# Calculated elastic constant C11, maximum zone-centre phonon frequency without LO shift and elastic constant C13 of crystals of three elements

For 14 crystals of three elements, we calculated the elastic constant C11, maximum zone-centre phonon frequency without LO shift and elastic constant C13 with PBEsol as implemented in VASP 6.6.1. The column for mean atomic mass is derived from the formula, not from the calculations.

\begin{tabular}{lrrrrr}
\hline
crystal & structure & C11 (GPa) & max. phonon at Γ, no LO shift (cm⁻¹) & C13 (GPa) & mean atomic mass (u) \\
\hline
ScAsO4 & I-4 & 27 & 950.7 & 6.69 & 31 \\
K4SeS & R-3m & 31 & 175.2 & 13.14 & 45 \\
TlCuO & P4\_322 & 53 & 656.8 & 43.57 & 95 \\
CsScSe2 & R-3m & 74 & 265.7 & 25.46 & 84 \\
AlGaSe3 & R-3 & 128 & 312.2 & 44.10 & 67 \\
Ga5As4P & R3m & 140 & 357.4 & 34.15 & 68 \\
CdCoAs & P4/nmm & 161 & 231.5 & 76.52 & 82 \\
YInN2 & P-4m2 & 198 & 558.4 & 108.97 & 58 \\
AuPd2Sn & P4/mmm & 207 & 177.4 & 154.63 & 132 \\
Hf2Al3Pd & R-3m & 255 & 477.7 & 90.03 & 91 \\
ZnGeN2 & R3m & 286 & 766.5 & 83.79 & 42 \\
Ti2BrN & P-6m2 & 306 & 440.8 & 60.39 & 47 \\
TiSiC2 & R3m & 349 & 752.7 & 101.56 & 25 \\
B2AsP & P-4m2 & 362 & 756.1 & 77.17 & 32 \\
\hline
\end{tabular}

On the whole, the elastic constant C11 and the elastic constant C13 rise together, with a higher elastic constant C11 mostly matching a higher elastic constant C13. B2AsP and AuPd2Sn run against this tendency. B2AsP has the higher elastic constant C11 of the two (362 GPa against 207 GPa), yet its elastic constant C13 is lower (77.17 GPa against 154.63 GPa).